## Films that contain nickel: density of states near the Fermi level and work function

Below are the density of states near the Fermi level and work function of 8 films that contain nickel. Each value was computed with PBE in Quantum ESPRESSO 7.5. The crystal structures were relaxed beforehand with PBEsol.

| crystal | crystal structure | film | DOS within 0.2 eV of the Fermi level (states/eV per atom) | work function (eV) |
|---|---|---|---|---|
| Ni2PtSi3(010) | – | 10 Å, Pt at the surface | 0.3 | 4.97 |
| VNi2(001) | – | 8 Å, Ni at the surface | 1.4 | 4.89 |
| NiPdSi2(100) | P2_1 | 9.0 Å | 0.3 | 4.88 |
| NiMo(101) | – | 11 Å, Ni at the surface | 1.0 | 4.88 |
| NiCu3(111) | – | 8 Å, Cu at the surface | 0.5 | 4.87 |
| NiPtGe2(010) | P2_1/m | 5.4 Å | 0.5 | 4.61 |
| CoNiSi2(110) | Pmc2_1 | 8.2 Å | 0.4 | 4.46 |
| ZrNi(010) | – | 15 Å, Zr at the surface | 0.9 | 3.58 |

The table shows no clear relation between work function and density of states near the Fermi level. NiMo(101) and NiCu3(111) have nearly the same work function (4.88 eV and 4.87 eV) but clearly different densities of states near the Fermi level (1.0 states/eV per atom and 0.5 states/eV per atom).